Calculations with r2SCAN in VASP 6.6.1 gave the mean nearest-neighbour distance, minimum direct gap and density of 7 crystals of space group Pm, which are listed here. The mean atomic mass is derived from the formula of each crystal and is not a calculated quantity.

| crystal | mean nearest-neighbour distance (Å) | mean atomic mass (u) | minimum direct gap (eV) | density (g/cm³) |
|---|---|---|---|---|
| ZrTi3O8 | 1.8621 | 30.23 | 3.602 | 2.847 |
| Al4AsP3 | 2.3781 | 34.47 | 2.142 | 2.719 |
| ScAl3In4N8 | 1.9875 | 43.58 | 1.430 | 5.384 |
| Al2GaInSb3As | 2.5984 | 84.84 | 0.420 | 4.875 |
| Mg3Zn2CdTe6 | 2.7227 | 90.14 | 1.776 | 4.645 |
| Ge4Te3Se | 2.7052 | 94.04 | 0.492 | 5.772 |
| Sn4Te2SeS | 2.7711 | 105.13 | 1.033 | 5.715 |

As a rule, though with exceptions, the crystals with a higher mean atomic mass also have a higher density. Mg3Zn2CdTe6 and ScAl3In4N8 run against this tendency: Mg3Zn2CdTe6 has the higher mean atomic mass (90.14 u against 43.58 u), yet its density is lower (4.645 g/cm³ against 5.384 g/cm³). For Mg3Zn2CdTe6 the mean atomic mass is the higher, yet the density is the lower. This is explained by the volume per atom: 32.2 Å³ for Mg3Zn2CdTe6, compared with 13.4 Å³ for ScAl3In4N8.